The table lists work function and density of states near the Fermi level for 13 films with (010) faces that contain silicon, calculated with PBE in CP2K. Relaxation of the structures was done earlier, with LDA.

```
crystal,crystal structure,film,work function (eV),DOS within 0.2 eV of the Fermi level (states/eV per atom)
TiVCo2Si2(010),P2_1/m,3.6 Å,4.577,1.01
TiSi(010),Cmmm,10.2 Å,3.696,0.70
TaSiGe(010),Fdd2,10.9 Å,4.528,0.61
TiTaSi2(010),Cmmm,11.1 Å,4.019,0.58
TiSi2(010),Fddd,8.1 Å,4.660,0.52
Si4GeC(010),Imm2,5.4 Å,4.793,0.46
WSiGe(010),Cmmm,11.9 Å,4.428,0.43
PdPtSi2(010),Pmc2_1,17.8 Å,4.860,0.42
NiPtSi2(010),Pmc2_1,17.2 Å,4.716,0.42
NiPdSiGe(010),Pmc2_1,17.7 Å,4.279,0.38
Pt2SiGe(010),Pmc2_1,17.9 Å,4.556,0.37
NiPdSi2(010),P2_1/m,10.1 Å,4.681,0.36
CoNiSiGe(010),Pmc2_1,17.2 Å,4.448,0.35
```

In this set, work function does not follow density of states near the Fermi level in any clear way.